### Band gap, effective electron mass and effective hole mass of crystals that contain strontium

Calculations with r2SCAN+D3(BJ), performed in GPAW 26.7.0, provide the band gap, effective electron mass and effective hole mass of the 6 crystals that contain strontium tabulated below. The mean atomic mass in the table is not a calculated result but follows directly from the chemical formula.

```json
[
  {"crystal": "SrSe", "structure": "rock salt", "band gap (eV)": 2.7, "electron mass (mₑ)": 0.4, "hole mass (mₑ)": 0.468, "mean atomic mass (u)": 83},
  {"crystal": "SrS", "structure": "rock salt", "band gap (eV)": 2.9, "electron mass (mₑ)": 0.4, "hole mass (mₑ)": 0.566, "mean atomic mass (u)": 60},
  {"crystal": "SrGaSiH", "structure": "P3m1", "band gap (eV)": 0.7, "electron mass (mₑ)": 0.3, "hole mass (mₑ)": 0.815, "mean atomic mass (u)": 47},
  {"crystal": "SrCaO2", "structure": "P-6m2", "band gap (eV)": 3.6, "electron mass (mₑ)": 0.8, "hole mass (mₑ)": 0.873, "mean atomic mass (u)": 40},
  {"crystal": "Na4SrTe2F2", "structure": "P4/mmm", "band gap (eV)": 0.9, "electron mass (mₑ)": 0.4, "hole mass (mₑ)": 1.013, "mean atomic mass (u)": 53},
  {"crystal": "SrF2", "structure": "fluorite", "band gap (eV)": 7.7, "electron mass (mₑ)": 0.5, "hole mass (mₑ)": 2.390, "mean atomic mass (u)": 42}
]
```

The crystals SrCaO2 and SrGaSiH mark the two ends of the range in effective electron mass, with 0.8 mₑ and 0.3 mₑ, respectively. The effective electron mass and the band gap show a broad tendency to go together. Crystals with a larger effective electron mass mostly also have a larger band gap. Against this tendency, SrCaO2 has a larger effective electron mass than SrF2 (0.8 mₑ and 0.5 mₑ) but a smaller band gap (3.6 eV and 7.7 eV).